Computed values of net spin moment per atom, degree of spin polarisation near the Fermi level and density for crystals that contain nickel

The following table contains calculated net spin moment per atom, degree of spin polarisation near the Fermi level and density for 9 crystals that contain nickel. The calculations used PBE as implemented in VASP.

| crystal | net moment per atom (μB) | degree of spin polarisation (%) | density (g/cm³) |
|---|---|---|---|
| La2AlNiO6 (R-3) | 0.1 | 100.0 | 6.69 |
| ZnCdNiO3 (Imm2) | 0.3 | 90.5 | 5.85 |
| Ni4Pd (Immm) | 0.6 | 80.0 | 9.54 |
| Ni5Pt (Cmmm) | 0.6 | 75.4 | 11.50 |
| FeCo3Ni3Pt (P4mm) | 1.3 | 65.8 | 10.74 |
| CoNiPdPt (Cmmm) | 0.8 | 62.4 | 12.94 |
| CrAlNi6 (P4/mmm) | 0.2 | 60.4 | 7.99 |
| Fe2Ni3Pt3 (Cmmm) | 1.2 | 55.8 | 13.78 |
| CoNiB (Fmmm) | 0.2 | 25.0 | 8.18 |

The net spin moment per atom is largest for FeCo3Ni3Pt, at 1.3 μB, and smallest for La2AlNiO6, at 0.1 μB. In general, the density is higher where the net spin moment per atom is larger. FeCo3Ni3Pt departs from this tendency: its net spin moment per atom is larger than that of CoNiPdPt (1.3 μB against 0.8 μB), yet its density is lower (10.74 g/cm³ against 12.94 g/cm³).